# Density and lattice parameter a in a set of crystals of space group Fm-3m that contain oxygen

Below are the density and lattice parameter a of 6 crystals of space group Fm-3m that contain oxygen. They were calculated with LDA+U. The program was Quantum ESPRESSO. Mean atomic mass comes directly from the formula. The calculations do not produce it.

```
crystal    density (g/cm³)  a (Å)  mean atomic mass (u)
KLaTi2O6              5.33   7.73                  37.0
Ba2ZrTiO6             6.38   8.10                  51.0
Ba2TiSiO6             6.51   7.70                  44.7
Ba2HfTiO6             7.53   8.07                  59.7
Sr2ZrTiO6             5.41   7.96                  41.0
Ba2TiSnO6             6.86   8.04                  53.7
```

Among these crystals, the lattice parameter a is largest for Ba2ZrTiO6 (8.10 Å). It is smallest for Ba2TiSiO6 (7.70 Å). The table shows a tendency. The mean atomic mass mostly grows with the lattice parameter a. KLaTi2O6 and Ba2TiSiO6 go against this tendency. The lattice parameter a of KLaTi2O6 is larger, at 7.73 Å against 7.70 Å. Yet its mean atomic mass is lower, at 37.0 u against 44.7 u.